## Computed density of states near the Fermi level and volume per atom across crystals of two elements

The following values of density of states near the Fermi level and volume per atom were calculated for 8 crystals of two elements with AM05, using Quantum ESPRESSO. The column of mean atomic mass follows from composition alone.

| crystal | structure | mean atomic mass (u) | DOS within 0.2 eV of the Fermi level (states/eV per atom) | volume per atom (Å³) |
|---|---|---|---|---|
| Ni3N | P6_322 | 47.5 | 0.6 | 9.436 |
| ScN | rock salt | 29.5 | 0.0 | 11.170 |
| NiSi2 | fluorite | 38.3 | 0.3 | 12.973 |
| TaV2 | cubic Laves | 94.3 | 1.3 | 14.580 |
| TaGe | P2_13 | 126.8 | 0.3 | 16.336 |
| Ag3Au | Cu3Au type | 130.1 | 0.3 | 16.667 |
| ZrTa2 | cubic Laves | 151.0 | 1.9 | 19.618 |
| Zr3Al | Cu3Au type | 75.2 | 0.7 | 20.329 |

The largest volume per atom in the table belongs to Zr3Al, at 20.329 Å³. The smallest volume per atom belongs to Ni3N, at 9.436 Å³. As a rule, though with exceptions, the crystals with a larger volume per atom also have a higher mean atomic mass. The tendency does not hold for Zr3Al and TaGe. Although Zr3Al has the larger volume per atom, 20.329 Å³ compared with 16.336 Å³, its mean atomic mass of 75.2 u is lower than the 126.8 u of TaGe.